Crystals of space group F-43m: Debye temperature, elastic constant C44, maximum zone-centre phonon frequency without LO shift and minimum optical phonon frequency

The table below lists the Debye temperature, elastic constant C44, maximum zone-centre phonon frequency without LO shift and minimum optical phonon frequency of 11 crystals of space group F-43m. All values were calculated with LDA in VASP.

| crystal | elastic Debye temperature (K) | C44 (GPa) | max. phonon at Γ, no LO shift (cm⁻¹) | min. optical phonon at Γ (cm⁻¹) |
|---|---|---|---|---|
| Zn4WO7 | 353.56 | 56.2 | 814 | 72 |
| TiNiWMo | 355.50 | 100.5 | 258 | 144 |
| MgZrAlIr | 366.18 | 105.2 | 339 | 155 |
| Li2AlPd | 391.27 | 57.5 | 448 | 212 |
| Zn4SO7 | 397.86 | 59.0 | 717 | -46 |
| TaMnAlIr | 426.38 | 130.2 | 319 | 172 |
| FeCoRuSi | 504.94 | 126.9 | 322 | 233 |
| CaMgFeH6 | 711.69 | 49.2 | 1838 | 189 |
| Be5Pt | 759.75 | 170.8 | 892 | 288 |
| Be5Pd | 874.06 | 140.2 | 879 | 288 |
| Be5Co | 1037.64 | 153.6 | 1010 | 303 |

Looking at the elastic constant C44 column, the largest value is 170.8 GPa for Be5Pt and the smallest is 49.2 GPa for CaMgFeH6. Crystals with a higher minimum optical phonon frequency mostly have a higher elastic constant C44 as well, though this is a tendency and not a strict rule. Compare Li2AlPd with MgZrAlIr. Although Li2AlPd has the higher minimum optical phonon frequency (212 cm⁻¹ versus 155 cm⁻¹), its elastic constant C44 of 57.5 GPa is lower than the 105.2 GPa of MgZrAlIr. CaMgFeH6 is a further exception. Its minimum optical phonon frequency is higher than that of TiNiWMo (189 cm⁻¹ against 144 cm⁻¹), yet its elastic constant C44 is lower than that of TiNiWMo (49.2 GPa against 100.5 GPa). The 3 crystals that contain beryllium have a mean elastic constant C44 of 154.9 GPa, compared with 85.6 GPa for the others.

A word on the phonon frequencies listed here: by convention a negative value stands for an imaginary frequency, and any such value shows that the structure is unstable in this form.